Crystals of space group P-42m that contain tin: lattice parameter c, formation energy and volume per atom

For 7 crystals of space group P-42m that contain tin, I calculated the lattice parameter c, formation energy and volume per atom with SevenNet-0, using SevenNet 0.13.0. The values are collected below.

| crystal | c (Å) | formation energy (eV/atom) | volume per atom (Å³) |
|---|---|---|---|
| ZrHf2SnO8 | 5.280 | -2.99 | 11.52 |
| Zr2HfSnO8 | 5.130 | -2.94 | 11.59 |
| HfSn3O8 | 5.447 | -2.04 | 11.82 |
| MgZn2SnO4 | 4.779 | -1.55 | 14.07 |
| Si5GeSn2 | 5.850 | 0.10 | 23.80 |
| Si5Sn2C | 5.853 | 0.27 | 20.07 |
| Si5Sn2Pb | 5.831 | 0.29 | 26.52 |

- On the whole, the formation energy follows the volume per atom: where the volume per atom is larger, the formation energy is usually higher too.
- This does not hold for Si5GeSn2 and Si5Sn2C. Although the volume per atom of Si5GeSn2 is larger (23.80 Å³ compared with 20.07 Å³), its formation energy is lower (0.10 eV/atom compared with 0.27 eV/atom).
- ZrHf2SnO8 shows the lowest formation energy (-2.99 eV/atom), and Si5Sn2Pb the highest (0.29 eV/atom).